The table below lists the outward shift of the neighbours and maximum shift of a host atom of 19 mercury vacancies in crystals that contain tellurium. I calculated all values with Stillinger-Weber in LAMMPS 22 Jul 2025.

| crystal | crystal structure | defect | mean outward shift of neighbours (Å) | max. shift of a host atom (Å) |
|---|---|---|---|---|
| HgCdTe2 | R3m | Hg vacancy, cell of 27 atoms | -0.57 | 0.591 |
| ZnHgTeS | P3m1 | Hg vacancy, cell of 35 atoms | 0.04 | 0.072 |
| CdHg2Te2Se | P3m1 | Hg vacancy (next to 1 Se and 3 Te), cell of 23 atoms | -0.38 | 0.533 |
| Hg8Te2Se3S3 | P3m1 | Hg vacancy (site 8 of 8), cell of 47 atoms | 0.10 | 0.123 |
| ZnCd2Hg3Te6 | P3m1 | Hg vacancy (site 3 of 3), cell of 35 atoms | -0.57 | 0.589 |
| Cd2Hg2TeSe3 | Pm | Hg vacancy (next to 3 Se and 1 Te), cell of 31 atoms | -0.02 | 0.128 |
| ZnCdHgTe3 | P3m1 | Hg vacancy, cell of 23 atoms | -0.55 | 0.563 |
| Zn3CdHg3Te7 | R3m | Hg vacancy (site 3 of 3), cell of 41 atoms | -0.56 | 0.579 |
| Zn3CdHg2Te6 | P3m1 | Hg vacancy (site 1 of 2), cell of 35 atoms | -0.56 | 0.641 |
| CdHgTeSe | P3m1 | Hg vacancy, cell of 35 atoms | 0.09 | 0.137 |
| Cd3HgTe2SeS | Cm | Hg vacancy, cell of 31 atoms | -0.14 | 0.420 |
| Hg6Te5Se | P3m1 | Hg vacancy (site 2 of 6), cell of 35 atoms | -0.42 | 0.562 |
| Cd2HgTe3 | I-4m2 | Hg vacancy, cell of 29 atoms | -0.57 | 0.574 |
| CdHgTeS | R3m | Hg vacancy, cell of 27 atoms | 0.14 | 0.205 |
| ZnHg3Te2Se2 | Cm | Hg vacancy (next to 1 Se and 3 Te), cell of 31 atoms | -0.36 | 0.579 |
| Hg2TeS | P6_3mc | Hg vacancy (next to 1 S and 3 Te), cell of 31 atoms | -0.31 | 0.467 |
| CdHg5Te6 | P31m | Hg vacancy (site 1 of 2), cell of 35 atoms | -0.58 | 0.602 |
| Hg4TeS3 | P-43m | Hg vacancy, cell of 31 atoms | 0.00 | 0.203 |
| CdHg3Te4 | P-43m | Hg vacancy, cell of 31 atoms | -0.58 | 0.581 |

If I sort the table by maximum shift of a host atom, the Hg vacancy in Zn3CdHg2Te6 comes out on top at 0.641 Å and the Hg vacancy in ZnHgTeS at the bottom at 0.072 Å. The outward shift of the neighbours and the maximum shift of a host atom largely move against each other: the larger the one, the smaller the other, as a rule.

The rule does not hold for the Hg vacancy in Zn3CdHg2Te6 compared with the Hg vacancy in CdHg3Te4. Its outward shift of the neighbours is larger (-0.56 Å versus -0.58 Å), but its maximum shift of a host atom is larger (0.641 Å versus 0.581 Å). A second exception involves the Hg vacancy in CdHgTeS and the Hg vacancy in ZnHgTeS: the Hg vacancy in CdHgTeS has the larger outward shift of the neighbours (0.14 Å against 0.04 Å), yet its maximum shift of a host atom of 0.205 Å is larger than the 0.072 Å of the Hg vacancy in ZnHgTeS.